Formation energy, maximum zone-centre phonon frequency without LO shift and density: results for crystals that contain mercury

Here are the calculated formation energy, maximum zone-centre phonon frequency without LO shift and density of 10 crystals that contain mercury. Method: PET-OMAD-S, run in UPET.

| crystal | structure | formation energy (eV/atom) | max. phonon at Γ, no LO shift (cm⁻¹) | density (g/cm³) |
|---|---|---|---|---|
| Al5Hg | P-6m2 | 0.09 | 300 | 5.30 |
| Na4HgRh2Si | R3m | 0.09 | 295 | 6.15 |
| Mg2HgAsP | P3m1 | -0.36 | 284 | 5.77 |
| MgHgTeSe | Pmm2 | -0.57 | 269 | 5.86 |
| MgZnHgTe3 | Imm2 | -0.44 | 268 | 5.84 |
| Hg2AsI | R3m | -0.11 | 198 | 7.54 |
| K2HgSnTe4 | I-42m | -0.55 | 184 | 5.72 |
| NaHg3 | Cu3Au type | -0.21 | 149 | 11.18 |
| Ga2HgAs2 | Cmmm | 0.07 | 147 | 7.97 |
| Hg4Te3Se | P-4m2 | -0.15 | 146 | 7.92 |

The density and the maximum zone-centre phonon frequency without LO shift mostly run against each other: a higher density usually means a lower maximum zone-centre phonon frequency without LO shift. The trend fails for Na4HgRh2Si and K2HgSnTe4. Na4HgRh2Si has the higher density of the two, 6.15 g/cm³ against 5.72 g/cm³. Still, its maximum zone-centre phonon frequency without LO shift is higher, at 295 cm⁻¹ against 184 cm⁻¹. The same holds for NaHg3 and Hg4Te3Se. NaHg3 has a higher density than Hg4Te3Se (11.18 g/cm³ and 7.92 g/cm³). Its maximum zone-centre phonon frequency without LO shift, however, is higher (149 cm⁻¹ and 146 cm⁻¹). Mg2HgAsP and K2HgSnTe4 match closely in density, at 5.77 g/cm³ and 5.72 g/cm³. In maximum zone-centre phonon frequency without LO shift they differ clearly, at 284 cm⁻¹ and 184 cm⁻¹.